Table of computed net spin moments per atom for crystals of space group Pmm2

We compute the net spin moments per atom of 7 crystals of space group Pmm2 with LDA (VWN), using FLEUR MaX-R8.1, and collect the results in the table below. Before computing these values, we optimize the structures with PBEsol. We obtain the mean atomic mass from the chemical formula, not from the calculations.

```
crystal      net moment per atom (μB)  mean atomic mass (u)
Mn2Co2Ni3Pd                      1.08                 63.78
FeCoNiPt                         1.34                 92.14
FeCoNi2                          1.35                 58.04
Fe5Ni4AgPt2                      1.36                 84.34
FeCo2Ni                          1.52                 58.10
FeCo2Pt                          1.53                 92.20
FeCo2Pd                          1.55                 70.03
```

No systematic connection between net spin moment per atom and mean atomic mass appears in these data. The table spans net spin moment per atom values between 1.08 μB, for Mn2Co2Ni3Pd, and 1.55 μB, for FeCo2Pd.